Using PW91 in SIESTA, we computed the lattice parameter b and density of 9 crystals of space group Cm that contain phosphorus. The table summarizes what came out.

\begin{tabular}{lrr}
\hline
crystal & b (Å) & density (g/cm³) \\
\hline
Al2Ga2AsP3 & 3.956 & 3.43 \\
Al2GaInAsP3 & 4.020 & 3.64 \\
Al4As3P & 4.028 & 3.27 \\
Al4Ga2As5P & 4.038 & 3.86 \\
Ga4As3P & 4.043 & 4.76 \\
Al2In2AsP3 & 4.104 & 3.82 \\
Al4In2As5P & 4.136 & 4.10 \\
In4As3P & 4.348 & 5.11 \\
BaMoAsPO8 & 5.474 & 4.31 \\
\hline
\end{tabular}

The largest lattice parameter b in the table belongs to BaMoAsPO8, and the smallest lattice parameter b belongs to Al2Ga2AsP3. In most rows, a higher density is paired with a larger lattice parameter b. Treat this as a tendency, not a rule. Ga4As3P and Al4In2As5P go against this tendency. The density of Ga4As3P (4.76 g/cm³) is higher than that of Al4In2As5P (4.10 g/cm³), yet its lattice parameter b (4.043 Å) is smaller than the lattice parameter b of Al4In2As5P (4.136 Å). Group the rows into the 6 crystals that contain aluminium and the rest. The first group has a mean lattice parameter b of 4.047 Å, the second a mean of 4.622 Å. Take Al4As3P 4.028 Å, Ga4As3P 4.043 Å, In4As3P 4.348 Å. Here one element steps down its group each time, and the lattice parameter b goes up every time.